### Crystals of space group I-4m2: volume per atom and basal-plane lattice thermal conductivity at 300 K

The following table reports calculated volume per atom and basal-plane lattice thermal conductivity at 300 K for 12 crystals of space group I-4m2. The calculations were made with PET-MAD-S 1.6, and UPET 0.3.1 was used throughout.

| crystal | volume per atom (Å³) | basal-plane lattice thermal conductivity at 300 K (W/(m K)) |
|---|---|---|
| MgHg4Te5 | 35.162 | 1.23 |
| MgCd2SeS2 | 25.489 | 7.94 |
| Cd3SeS2 | 26.464 | 7.98 |
| Ga3SbP2 | 22.867 | 29.26 |
| Al2InP3 | 22.138 | 37.96 |
| Ga3AsP2 | 21.058 | 41.13 |
| MgZn2O3 | 11.803 | 41.33 |
| Al2GaAs3 | 22.893 | 44.59 |
| Al3Ga2P5 | 20.408 | 47.27 |
| Al2GaP3 | 20.432 | 53.32 |
| Al2BP3 | 17.427 | 65.77 |
| Al2GaN3 | 10.752 | 149.92 |

The highest basal-plane lattice thermal conductivity at 300 K in the table belongs to Al2GaN3 (149.92 W/(m K)). The lowest is that of MgHg4Te5 (1.23 W/(m K)). In general, a higher basal-plane lattice thermal conductivity at 300 K is accompanied by a smaller volume per atom, though the relation is not strict.

The tendency does not hold for Al2GaP3 and MgZn2O3. With a basal-plane lattice thermal conductivity at 300 K of 53.32 W/(m K), Al2GaP3 lies above MgZn2O3 at 41.33 W/(m K), yet the volume per atom of Al2GaP3 is larger, with 20.432 Å³ against 11.803 Å³. Al2GaAs3 and Al2InP3 also run counter to the general trend: with 44.59 W/(m K) against 37.96 W/(m K), Al2GaAs3 has the higher basal-plane lattice thermal conductivity at 300 K, while its volume per atom (22.893 Å³) is larger than that of Al2InP3 (22.138 Å³). The 6 crystals that contain aluminium have a mean basal-plane lattice thermal conductivity at 300 K of 66.47 W/(m K), while the remaining crystals have a mean of 21.48 W/(m K). A steady decline in the basal-plane lattice thermal conductivity at 300 K is seen as one element moves down its group: Al2GaN3 149.92 W/(m K), Al2GaP3 53.32 W/(m K), Al2GaAs3 44.59 W/(m K).